For 9 palladium-doped crystals that contain oxygen, the change in volume per atom and gap between filled and empty levels were calculated with the unnamed plane-wave code at the r2SCAN level. The results are given in the table.

| crystal | crystal structure | defect | change in volume (%) | gap between filled and empty levels (eV) |
|---|---|---|---|---|
| SrTiO3 | I4/mcm | Pd-doped, cell of 40 atoms | 0.07 | 1.484 |
| ZrO2 | P4_2/nmc | Pd-doped, cell of 48 atoms | 0.51 | 2.197 |
| TiO2 | I4_1/amd | Pd-doped, cell of 30 atoms | 0.52 | 1.964 |
| BiFeO3 | R3c | Pd-doped, cell of 30 atoms | 0.95 | 0.000 |
| AlCuO2 | P6_3/mmc | Pd-doped, cell of 32 atoms | 0.67 | 0.145 |
| In2O3 | R-3c | Pd-doped, cell of 30 atoms | -0.72 | 0.000 |
| Cu2O | Pn-3m | Pd-doped, cell of 48 atoms | 0.58 | 0.000 |
| SrNi4O8 | R-3m | Pd-doped, cell of 26 atoms | 0.74 | 0.000 |
| Ta2O5 | Cmmm | Pd-doped, cell of 28 atoms | -0.56 | 0.000 |

Of all entries, Pd-doped BiFeO3 has the largest change in volume per atom and Pd-doped In2O3 the smallest, with 0.95 % and -0.72 % respectively. For the crystals listed, the change in volume per atom does not follow the gap between filled and empty levels in any evident way.